For 17 crystals that contain caesium, the band gaps were calculated with LDA, using FLEUR MaX-R8.1, and are collected in the following table. The crystal structures had been relaxed with PBEsol before these calculations were made. Unlike the other columns, the mean atomic mass follows from the formula and not from the calculations.

```
crystal            structure  band gap (eV)  mean atomic mass (u)
Cs2AgAuCl6            I4/mmm            0.5                    78
CsI                CsCl type            3.7                   130
Cs2O                    R-3m            0.8                    94
Cs2NaLaCl6             Fm-3m            4.8                    64
CsBr               CsCl type            4.3                   106
Cs2SeBr6               Fm-3m            1.6                    92
CsRbSnBr6              F-43m            1.0                    91
CsRbPb2I6             P4/mmm            1.2                   139
CsNbS3                  Amm2            0.9                    64
Cs2SnPbBr6            P4/mmm            0.7                   107
CsLaTe2                 R-3m            1.5                   132
CsNiCl3             P6_3/mmc            0.6                    60
CsNa2Bi              Heusler            0.0                    97
CsPbI3      cubic perovskite            1.2                   144
CsMgF3      cubic perovskite            6.7                    43
CsBiO3      cubic perovskite            0.0                    78
CsMn2P2               I4/mmm            0.0                    61
```

No clear tendency is found when the mean atomic mass is compared with the band gap in this set.

Whether all of these crystals can actually be made is not shown by such calculations, and some exist only on paper.